## Crystals that contain rubidium and their minimum direct gaps

We ran LDA calculations in Quantum ESPRESSO on 15 crystals that contain rubidium, and what you see in the table are the resulting minimum direct gaps. The structures weren't relaxed again. They had been relaxed with PBEsol before. Keep in mind that the mean atomic mass comes from the formula, not from the calculations.

| crystal | structure | mean atomic mass (u) | minimum direct gap (eV) |
|---|---|---|---|
| Rb2PtCl6 | Fm-3m | 64.30 | 1.711 |
| RbScHf2O6 | P4/mmm | 58.34 | 1.656 |
| CsRbH2 | R-3m | 55.10 | 2.101 |
| RbTcO4 | I4_1/a | 41.08 | 3.547 |
| RbH | rock salt | 43.24 | 2.487 |
| RbAuSe | Cmcm | 120.47 | 1.851 |
| RbScO2 | R-3m | 40.61 | 3.559 |
| Rb6CuAuO2 | P-6m2 | 80.53 | 1.053 |
| RbN3 | P4/mmm | 31.87 | 3.592 |
| RbLiTa2O6 | Fm-3m | 55.03 | 2.114 |
| RbNbO3 | Amm2 | 45.27 | 2.935 |
| RbYS2 | R-3m | 59.62 | 2.745 |
| Rb2TeBr3Cl3 | R3m | 71.62 | 2.376 |
| Rb2Ti2Cu2PN3 | Fmm2 | 46.68 | 0.942 |
| CsRbHfI6 | F-43m | 128.70 | 1.978 |

Among these crystals, RbN3 has the largest minimum direct gap, 3.592 eV, while Rb2Ti2Cu2PN3 has the smallest, 0.942 eV. If you sort by minimum direct gap, the mean atomic mass mostly goes down, so a larger minimum direct gap tends to come with a lower mean atomic mass. Not every crystal fits, though. Rb2TeBr3Cl3 has a minimum direct gap of 2.376 eV against 0.942 eV for Rb2Ti2Cu2PN3, but its mean atomic mass, at 71.62 u, is higher than the 46.68 u of Rb2Ti2Cu2PN3. Another case of the same kind is RbYS2 next to RbLiTa2O6. Here RbYS2 sits at 2.745 eV in minimum direct gap and RbLiTa2O6 at 2.114 eV, so RbYS2 is the one whose minimum direct gap is larger. Even so, RbYS2 has a mean atomic mass of 59.62 u, which is higher than the 55.03 u of RbLiTa2O6.

Calculations of this kind do not show whether all of these crystals can be made, and some of them exist only on paper.